The table lists density and lattice parameter a for 8 crystals of space group I-4m2 that contain silicon, calculated with AM05 in SIESTA 5.4.2. Unlike the other values, the mean atomic mass is not computed. It is derived from the formula.

| crystal | mean atomic mass (u) | density (g/cm³) | a (Å) |
|---|---|---|---|
| Ag2PdSiO4 | 51.78 | 7.3 | 4.4922 |
| SiSn | 73.40 | 5.8 | 5.3188 |
| Si2Ge3Pb | 80.21 | 5.4 | 4.0961 |
| SiGe | 50.36 | 5.0 | 4.9384 |
| GaSi | 48.90 | 4.9 | 4.9753 |
| Si2Ge3Sn | 65.46 | 4.5 | 4.0657 |
| TiSiO4 | 23.32 | 3.8 | 3.6075 |
| Si5Ge | 35.51 | 2.8 | 3.8892 |

- The table shows a tendency toward a higher density in crystals with a larger lattice parameter a.
- Compare GaSi and Ag2PdSiO4: lattice parameter a 4.9753 Å against 4.4922 Å, density 4.9 g/cm³ against 7.3 g/cm³. Here the larger lattice parameter a comes with a density that is lower.
- The lattice parameter a of SiSn, 5.3188 Å, is the largest in the table. That of TiSiO4, 3.6075 Å, is the smallest.